Effective hole mass, effective electron mass and band gap in a set of crystals that contain tellurium

The following table contains calculated values: the effective hole mass, effective electron mass and band gap of 8 crystals that contain tellurium, obtained with r2SCAN+rVV10 in VASP 6.6.1. All structures were first relaxed with r2SCAN, and the calculations were then performed on them. The mean atomic mass follows from the formula and is therefore not a calculated result.

| crystal | hole mass (mₑ) | electron mass (mₑ) | band gap (eV) | mean atomic mass (u) |
|---|---|---|---|---|
| HfGeTe4 (Cmc2_1) | 0.37 | 0.355 | 0.594 | 126.9 |
| Cd4TeSe2S (P3m1) | 0.25 | 0.090 | 0.413 | 95.9 |
| ZrGeTe4 (Cmc2_1) | 0.39 | 0.359 | 0.560 | 112.4 |
| Zn3Te2Se (P3m1) | 0.29 | 0.131 | 1.126 | 88.4 |
| Zn3Cd3Te5Se (P3m1) | 0.28 | 0.123 | 0.715 | 104.2 |
| Ga2In2Te3Se (Fmm2) | 0.33 | 0.197 | 0.451 | 103.9 |
| Bi2Sb2Te4SeS (Cm) | 0.42 | 0.158 | 0.654 | 128.3 |
| GaInCdTe4 (P222) | 0.26 | 0.136 | 0.974 | 115.3 |

The effective hole mass ranges from 0.25 mₑ for Cd4TeSe2S to 0.42 mₑ for Bi2Sb2Te4SeS. As the effective electron mass increases, the effective hole mass mostly increases too. HfGeTe4 and Bi2Sb2Te4SeS form an exception: with effective electron mass values of 0.355 mₑ and 0.158 mₑ, the effective hole mass of HfGeTe4 (0.37 mₑ) is smaller than that of Bi2Sb2Te4SeS (0.42 mₑ). Of the crystals in the table, 3 contain cadmium. Their mean effective hole mass is 0.26 mₑ, and that of the others 0.36 mₑ.